Computed values for crystals of space group R3m that contain tellurium: minimum direct gaps

For 6 crystals of space group R3m that contain tellurium, minimum direct gaps were calculated with PBE+D3 using VASP 6.6.1. The results are given below. Before these calculations, each structure was relaxed with PBE+D3(BJ). Do not count the mean atomic mass among the results. You can work it out from the formula.

| crystal | mean atomic mass (u) | minimum direct gap (eV) |
|---|---|---|
| Ga2TeSe | 86.50 | 0.28 |
| In8TeSe6S | 97.00 | 0.33 |
| Sb2Te2Se | 115.54 | 0.18 |
| InTe | 121.21 | 0.23 |
| BiSbTe2Se | 132.98 | 0.21 |
| CdPbTe2 | 143.70 | 0.88 |

Now compare minimum direct gap and mean atomic mass. In this table there is no clear relation between them. Which crystal has the largest minimum direct gap? It is CdPbTe2, at 0.88 eV. The smallest belongs to Sb2Te2Se, at 0.18 eV.